# Outward shift of the neighbours and maximum shift of a host atom computed for point defects in crystals that contain selenium

For 7 point defects in crystals that contain selenium, the outward shift of the neighbours and maximum shift of a host atom were calculated with PBEsol in the unnamed code and are given in the table.

```
crystal     crystal structure                                                                                 defect  mean outward shift of neighbours (Å)  max. shift of a host atom (Å)
SnPb4TeSe4                 Cm                                      Pb-on-Se antisite (site 2 of 4), cell of 30 atoms                                  0.06                          0.077
Pb2TeSe                  C2/m                                             Se vacancy (site 2 of 2), cell of 35 atoms                                  0.02                          0.061
Cr3Se4                    P-1                                             Se vacancy (4-fold site), cell of 27 atoms                                  0.02                          0.118
Lu4Se3S                 Pm-3m                                    Lu vacancy (next to 2 S and 4 Se), cell of 31 atoms                                 -0.05                          0.094
CdSn3Se4                 R-3m                                      Cd-on-Sn antisite (site 2 of 2), cell of 32 atoms                                 -0.09                          0.086
MgZnSe2                    Cm  Mg vacancy (site 2 of 2), +0.8% biaxial strain in the (10-10) plane, cell of 31 atoms                                 -0.13                          0.169
ZnBeTeSe                 Pmm2                                                    Be-on-Te antisite, cell of 32 atoms                                 -0.25                          0.667
```

The Pb-on-Se antisite in SnPb4TeSe4 has the largest outward shift of the neighbours of the table, 0.06 Å, and the Be-on-Te antisite in ZnBeTeSe the smallest, -0.25 Å. The outward shift of the neighbours mostly decreases as the maximum shift of a host atom increases. The Se vacancy in Cr3Se4 does not follow this tendency. Compared with the Cd-on-Sn antisite in CdSn3Se4, it has the larger maximum shift of a host atom (0.118 Å against 0.086 Å), but the larger outward shift of the neighbours (0.02 Å against -0.09 Å).